Crystals that contain oxygen and their calculated Sommerfeld coefficient and maximum lasting d-shell moment

This table reports calculated Sommerfeld coefficient and maximum lasting d-shell moment for 19 crystals that contain oxygen. The calculations were made with PBEsol+DMFT in w2dynamics. The crystal structures were relaxed beforehand with a different method, PBEsol. DMFT describes the paramagnet at 600 K.

```json
[
  {"crystal": "Mg2NbO3", "structure": "P-3m1", "Sommerfeld coefficient γ (mJ/(K²·mol of atoms))": 0.485, "max. lasting moment of a d shell (μB)": 0.1},
  {"crystal": "Lu2CuO4", "structure": "I4/mmm", "Sommerfeld coefficient γ (mJ/(K²·mol of atoms))": 0.519, "max. lasting moment of a d shell (μB)": 0.2},
  {"crystal": "NbGe3O8", "structure": "Cmmm", "Sommerfeld coefficient γ (mJ/(K²·mol of atoms))": 0.535, "max. lasting moment of a d shell (μB)": 0.2},
  {"crystal": "LaCuO3", "structure": "cubic perovskite", "Sommerfeld coefficient γ (mJ/(K²·mol of atoms))": 0.658, "max. lasting moment of a d shell (μB)": 0.1},
  {"crystal": "SrCuO2", "structure": "P4/mmm", "Sommerfeld coefficient γ (mJ/(K²·mol of atoms))": 0.707, "max. lasting moment of a d shell (μB)": 0.2},
  {"crystal": "RuWMoO8", "structure": "Cm", "Sommerfeld coefficient γ (mJ/(K²·mol of atoms))": 0.811, "max. lasting moment of a d shell (μB)": 0.3},
  {"crystal": "LaNiPO", "structure": "P4/nmm", "Sommerfeld coefficient γ (mJ/(K²·mol of atoms))": 0.823, "max. lasting moment of a d shell (μB)": 0.1},
  {"crystal": "BaNbO3", "structure": "cubic perovskite", "Sommerfeld coefficient γ (mJ/(K²·mol of atoms))": 0.844, "max. lasting moment of a d shell (μB)": 0.2},
  {"crystal": "SmNiO3", "structure": "cubic perovskite", "Sommerfeld coefficient γ (mJ/(K²·mol of atoms))": 1.350, "max. lasting moment of a d shell (μB)": 0.4},
  {"crystal": "RuSbO3", "structure": "R3c", "Sommerfeld coefficient γ (mJ/(K²·mol of atoms))": 1.456, "max. lasting moment of a d shell (μB)": 0.2},
  {"crystal": "MoPbO3", "structure": "cubic perovskite", "Sommerfeld coefficient γ (mJ/(K²·mol of atoms))": 1.634, "max. lasting moment of a d shell (μB)": 0.6},
  {"crystal": "ZnMoO3", "structure": "R-3", "Sommerfeld coefficient γ (mJ/(K²·mol of atoms))": 2.272, "max. lasting moment of a d shell (μB)": 0.5},
  {"crystal": "CoCu3Pt4O8", "structure": "R-3m", "Sommerfeld coefficient γ (mJ/(K²·mol of atoms))": 4.336, "max. lasting moment of a d shell (μB)": 0.7},
  {"crystal": "TiVO4", "structure": "Pmn2_1", "Sommerfeld coefficient γ (mJ/(K²·mol of atoms))": 5.262, "max. lasting moment of a d shell (μB)": 0.8},
  {"crystal": "Ba2SrRuO6", "structure": "R-3", "Sommerfeld coefficient γ (mJ/(K²·mol of atoms))": 5.579, "max. lasting moment of a d shell (μB)": 1.5},
  {"crystal": "VO2", "structure": "rutile", "Sommerfeld coefficient γ (mJ/(K²·mol of atoms))": 5.981, "max. lasting moment of a d shell (μB)": 0.6},
  {"crystal": "LaMnPO", "structure": "P4/nmm", "Sommerfeld coefficient γ (mJ/(K²·mol of atoms))": 6.047, "max. lasting moment of a d shell (μB)": 1.5},
  {"crystal": "TiVO4", "structure": "I4_1md", "Sommerfeld coefficient γ (mJ/(K²·mol of atoms))": 6.371, "max. lasting moment of a d shell (μB)": 0.8},
  {"crystal": "BaRuO3", "structure": "cubic perovskite", "Sommerfeld coefficient γ (mJ/(K²·mol of atoms))": 6.518, "max. lasting moment of a d shell (μB)": 1.0}
]
```

As a tendency, the Sommerfeld coefficient and the maximum lasting d-shell moment rise together: the crystals whose Sommerfeld coefficient is larger are mostly those whose maximum lasting d-shell moment is larger. The tendency does not hold for LaNiPO and Lu2CuO4. The Sommerfeld coefficient is 0.823 mJ/(K²·mol of atoms) for LaNiPO and 0.519 mJ/(K²·mol of atoms) for Lu2CuO4, so it is larger for LaNiPO, whereas the maximum lasting d-shell moment of LaNiPO (0.1 μB) is smaller than that of Lu2CuO4 (0.2 μB). Averaged over the 3 crystals that contain vanadium, the Sommerfeld coefficient is 5.871 mJ/(K²·mol of atoms). For the rest of the table, the mean is 2.161 mJ/(K²·mol of atoms).